## Results for films with (111) faces: work function, surface energy and density of states near the Fermi level

We calculate work function, surface energy and density of states near the Fermi level for 8 films with (111) faces with PBEsol, running VASP, and list the results below.

<table>
<tr><th>crystal</th><th>crystal structure</th><th>film</th><th>work function (eV)</th><th>surface energy (J/m²)</th><th>DOS within 0.2 eV of the Fermi level (states/eV per atom)</th></tr>
<tr><td>Al3Ag(111)</td><td>Cu3Au type</td><td>11.6 Å</td><td>4.0</td><td>0.77</td><td>0.43</td></tr>
<tr><td>Ga2Au(111)</td><td>antifluorite</td><td>10.5 Å</td><td>4.3</td><td>0.80</td><td>0.44</td></tr>
<tr><td>W(111)</td><td>bcc</td><td>22.8 Å</td><td>4.3</td><td>3.80</td><td>0.44</td></tr>
<tr><td>AuSn2(111)</td><td>fluorite</td><td>3.9 Å</td><td>4.2</td><td>0.45</td><td>0.57</td></tr>
<tr><td>ScPd3(111)</td><td>Cu3Au type</td><td>4.6 Å</td><td>4.6</td><td>1.70</td><td>0.61</td></tr>
<tr><td>AlFe3(111)</td><td>Cu3Au type</td><td>4.2 Å</td><td>4.9</td><td>2.31</td><td>1.15</td></tr>
<tr><td>Ni3Sn(111)</td><td>Cu3Au type</td><td>6.4 Å</td><td>4.8</td><td>1.62</td><td>1.35</td></tr>
<tr><td>CoCu2(111)</td><td>fluorite</td><td>12.5 Å</td><td>4.9</td><td>1.19</td><td>1.64</td></tr>
</table>

The table shows the work function mostly following the density of states near the Fermi level: higher density of states near the Fermi level, larger work function. AuSn2(111) and Ga2Au(111) do not fit the tendency. With the higher density of states near the Fermi level (0.57 states/eV per atom against 0.44 states/eV per atom), AuSn2(111) still has the smaller work function (4.2 eV against 4.3 eV).